**Values of change in volume per atom and distance to the site's neighbours for point defects in crystals that contain lithium**

Calculations with PBEsol in VASP yield the change in volume per atom and distance to the site's neighbours of the 15 point defects in crystals that contain lithium in the table.

| crystal | crystal structure | defect | change in volume (%) | mean distance to neighbours (Å) |
|---|---|---|---|---|
| CaLi4N2 | I4_1/amd | 12.5% Mg | 4.66 | 1.949 |
| Li3Fe3TeO8 | R-3m | 6.25% P | 3.34 | 2.336 |
| LiAlO2 | R-3m | 25% Cd, +1% biaxial strain in the (0001) plane | 3.17 | 2.112 |
| Li2CuO2 | Immm | Au-doped, cell of 25 atoms | 3.03 | 2.015 |
| LiF | I4/mmm | 25% O, −1.6% biaxial strain in the (001) plane | 2.14 | 2.020 |
| LiGaTe2 | R3m | Sn-doped, cell of 28 atoms | 2.14 | 2.937 |
| Li3Ga2Ag3 | P-6m2 | In-doped, cell of 24 atoms | 2.05 | 2.867 |
| Li5In4 | P-3m1 | Pb-doped, cell of 36 atoms | 1.02 | 3.152 |
| Li3NbS4 | P-43m | Se-doped, cell of 32 atoms | 0.57 | 2.575 |
| LiGa2Ir | Heusler | Ge-doped, cell of 32 atoms | 0.16 | 2.585 |
| NaLiTa2O6 | R3 | Nb-doped, cell of 40 atoms | -0.03 | 1.989 |
| LiTaO3 | R3c | 25% Ga | -0.80 | 1.973 |
| LiNbO2 | P6_3/mmc | 25% Ti | -1.48 | 2.061 |
| NaLiY2S4 | C2/m | 25% Hf | -3.98 | 2.577 |
| Na3LiS4 | P3m1 | 12.5% N | -4.40 | 1.673 |

At the extremes of change in volume per atom stand CaLi4N2 with 12.5% Mg with 4.66 % and Na3LiS4 with 12.5% N with -4.40 %. No clear relation between change in volume per atom and distance to the site's neighbours emerges from the table. A mean change in volume per atom of -2.80 % holds for the 3 crystals that contain sodium, and one of 1.67 % for the others.